**Table of density and mean nearest-neighbour distance for crystals that contain cobalt**

This exercise uses calculated data for 10 crystals that contain cobalt. The table gives density and mean nearest-neighbour distance, obtained with PET-OMAD-S in UPET.

```
crystal             density (g/cm³)  mean nearest-neighbour distance (Å)
Na2Co4CuAgO8 (P-1)             6.30                                 1.97
CoNiSi2 (Pmn2_1)               6.21                                 2.25
Co2NiSi6 (P-3m1)               5.05                                 2.28
CoNiSi4 (P4/mmm)               5.03                                 2.30
CoPdSi4 (P4/mmm)               5.50                                 2.33
CoAuSi4 (R-3m)                 6.87                                 2.34
CoIrSi4 (P4/mmm)               7.27                                 2.34
FeCo (WC type)                 9.70                                 2.39
CoMoGe2 (P2_1)                 9.06                                 2.41
CoPdSbAs (Pmm2)                8.97                                 2.49
```

There is a general trend between the mean nearest-neighbour distance and the density. It is not strict, but a larger mean nearest-neighbour distance mostly means a higher density. An exception to the trend: CoNiSi4 has a larger mean nearest-neighbour distance than Na2Co4CuAgO8 (2.30 Å against 1.97 Å), but a lower density (5.03 g/cm³ against 6.30 g/cm³).